The table covers 6 crystals with the rutile structure. Each row gives the density, lattice parameter c and maximum zone-centre phonon frequency without LO shift as calculated with rev-vdW-DF2 in VASP 6.6.1.

\begin{tabular}{lrrr}
\hline
crystal & density (g/cm³) & c (Å) & max. phonon at Γ, no LO shift (cm⁻¹) \\
\hline
CrBr2 & 4.582 & 3.803 & 227 \\
SrBr2 & 3.530 & 4.653 & 148 \\
MnBr2 & 4.464 & 3.925 & 186 \\
FeBr2 & 4.914 & 3.773 & 193 \\
SnO2 & 6.730 & 3.234 & 724 \\
GeO2 & 5.936 & 2.930 & 814 \\
\hline
\end{tabular}

SrBr2 sits at the low end with a density of 3.530 g/cm³, and SnO2 at the high end with 6.730 g/cm³. The density and the lattice parameter c tend to move in opposite directions in this table. An exception to this is SnO2 compared with GeO2. Its density is higher (6.730 g/cm³ against 5.936 g/cm³), and still its lattice parameter c (3.234 Å) is larger than that of GeO2 (2.930 Å).